**A table of minimum direct gaps for crystals that contain sulfur**

Here we look at 15 crystals that contain sulfur. Their minimum direct gaps, given in the table, come from calculations with r2SCAN carried out in VASP. The calculations were done on structures relaxed beforehand with a separate method, r2SCAN+D3(BJ). Only the mean atomic mass does not stem from the calculations, since the formula already determines it.

```
crystal              mean atomic mass (u)  minimum direct gap (eV)
ZrTiSeS3 (P3m1)                      52.4                    0.215
BiSb3Te3S3 (Cm)                     105.3                    0.254
TiZnAs2S8 (C2)                       43.3                    0.631
NbPS4 (Cm)                           42.0                    0.848
W2Mo2Te5S3 (Pm)                     107.8                    0.930
ZrHfSe2S2 (Cm)                       82.0                    0.940
WMoSe3S (P3m1)                       91.5                    1.017
Mo4Te3SeS4 (Pm)                      81.2                    1.166
PtSn2Se5S (Cm)                       95.5                    1.314
WMoSe2S2 (Cm)                        83.6                    1.516
WMoS4 (P-6m2)                        68.0                    1.599
WMo2S6 (P-6m2)                       63.1                    1.599
PtSnS4 (P3m1)                        73.7                    1.736
ZrS2 (R-3m)                          51.8                    1.806
Mg2In2Te2S3 (P-3m1)                  70.0                    1.998
```

The minimum direct gap is largest for Mg2In2Te2S3, at 1.998 eV, and smallest for ZrTiSeS3, at 0.215 eV. Sorting the crystals by minimum direct gap leaves the mean atomic mass scattered, so within this table the two are not clearly related.